Table: minimum direct gap, formation energy and mean nearest-neighbour distance for crystals that contain tin

Below are calculated minimum direct gap, formation energy and mean nearest-neighbour distance for 12 crystals that contain tin. The method throughout is r2SCAN, and the code is VASP.

| crystal | structure | minimum direct gap (eV) | formation energy (eV/atom) | mean nearest-neighbour distance (Å) |
|---|---|---|---|---|
| GeSnSe2 | Cmc2_1 | 0.475 | -0.271 | 2.6426 |
| TiGe2SnO6 | Fm-3m | 2.209 | -1.623 | 2.1065 |
| GeSnO4 | Pnc2 | 2.167 | -1.818 | 1.8941 |
| SiSnSe4 | I-4 | 2.068 | -0.459 | 2.3247 |
| NaLiSn4Cl10 | I422 | 3.245 | -1.288 | 2.6681 |
| SnPb4TeS4 | R3m | 0.564 | -0.577 | 2.9958 |
| MgSnPbTe3 | P3m1 | 0.860 | -0.561 | 3.1046 |
| Zn2SnTe2Se | Cm | 0.959 | -0.405 | 2.6256 |
| Hf2SnO6 | Immm | 2.637 | -3.085 | 2.1766 |
| Sn3P4 | P-43m | 1.174 | 0.040 | 2.5443 |
| Mg2SnO4 | I-42d | 2.751 | -2.396 | 1.9610 |
| K2Sn2O3 | R-3m | 1.348 | -1.626 | 2.3097 |

Where the minimum direct gap is larger, the formation energy is usually lower. Take NaLiSn4Cl10 (minimum direct gap 3.245 eV, formation energy -1.288 eV/atom) and GeSnO4 (minimum direct gap 2.167 eV, formation energy -1.818 eV/atom). The first has the larger minimum direct gap, but its formation energy is higher, which goes against the trend.

If we take only the 5 crystals that contain oxygen, the formation energy averages -2.110 eV/atom. Over the remaining crystals it averages -0.503 eV/atom. No crystal in the table has a formation energy above that of Sn3P4 (0.040 eV/atom) or below that of Hf2SnO6 (-3.085 eV/atom).